# Values of mean nearest-neighbour distance, density and formation energy for a set of crystals that contain carbon

Here are 11 crystals that contain carbon with their mean nearest-neighbour distance, density and formation energy, calculated with LDA using VASP 6.6.1. The average atomic mass column needs no calculation beyond the formula itself.

| crystal | mean nearest-neighbour distance (Å) | mean atomic mass (u) | density (g/cm³) | formation energy (eV/atom) |
|---|---|---|---|---|
| NbMoCN (Pm) | 2.157 | 53.72 | 8.682 | −0.72 |
| TaNbC2 (Fd-3m) | 2.210 | 74.47 | 11.397 | −0.65 |
| Lu2Fe3NiB4C2 (C222) | 1.826 | 53.62 | 8.801 | −0.45 |
| NbCrC (P2/m) | 2.000 | 52.30 | 7.612 | −0.29 |
| Si4PbC5 (R3m) | 1.895 | 37.96 | 5.452 | 0.25 |
| Si4Ge2SnC3 (R3m) | 2.014 | 41.23 | 4.568 | 0.35 |
| Ta2GeSnC2 (P3m1) | 2.160 | 96.21 | 9.668 | 0.42 |
| ScGa3C (Pm-3m) | 2.309 | 53.23 | 5.698 | 0.53 |
| Ge3C (R3m) | 2.103 | 57.48 | 5.728 | 0.57 |
| GeSn3C2 (I-4m2) | 2.242 | 75.46 | 6.574 | 0.60 |
| SiPbC2 (P3m1) | 1.991 | 64.83 | 7.814 | 0.87 |

On the whole, the mean atomic mass rises with the density in this table. Against this, Lu2Fe3NiB4C2 has a higher density than GeSn3C2 (8.801 g/cm³ against 6.574 g/cm³), while its mean atomic mass is lower: 53.62 u against 75.46 u. GeSn3C2 has the heavier atoms, yet it is less dense than Lu2Fe3NiB4C2. The reason is that its atoms take up more room, 19.062 Å³ per atom against 10.117 Å³, and density is mean atomic mass divided by volume per atom. Another case is NbCrC, which has a higher density than Ge3C (7.612 g/cm³ vs. 5.728 g/cm³) and still ends up with a lower mean atomic mass: 52.30 u, compared with 57.48 u for Ge3C. It may look odd that Ge3C is less dense than NbCrC when its atoms are heavier. They just take up more room, 16.663 Å³ per atom against 11.410 Å³, and density is mass divided by that volume. Averaged over the 3 crystals that contain niobium, the density comes to 9.230 g/cm³. For the rest it is 6.788 g/cm³.